We calculated the minimum direct gaps of 7 crystals of three elements with r2SCAN+D3(BJ). The calculations were run in VASP, and the results are collected in the table below. The crystal structures were relaxed beforehand with LDA, a different method from the one used for the values here. The mean atomic mass listed here follows from the formula alone and is not an output of the calculations.

| crystal | minimum direct gap (eV) | mean atomic mass (u) |
|---|---|---|
| Si2N2O (Cmc2_1) | 5.65 | 20.04 |
| MgSnO3 (R-3) | 3.83 | 38.20 |
| Ga3AlN4 (Cm) | 3.06 | 36.52 |
| Cd4Te3Se (P-43m) | 1.17 | 113.93 |
| Pb4Te3Se (P-43m) | 0.83 | 161.32 |
| AlGa3Sb4 (Cm) | 0.55 | 90.40 |
| AlIn6Sb7 (I-4m2) | 0.54 | 112.02 |

Of the crystals listed, Si2N2O has the largest minimum direct gap, at 5.65 eV, and AlIn6Sb7 has the smallest minimum direct gap, at 0.54 eV. Broadly, the minimum direct gap moves against the mean atomic mass: a higher mean atomic mass mostly goes with a smaller minimum direct gap. Compare Cd4Te3Se with AlGa3Sb4: the mean atomic mass of Cd4Te3Se is higher (113.93 u against 90.40 u), while its minimum direct gap is larger (1.17 eV against 0.55 eV). This runs against the tendency.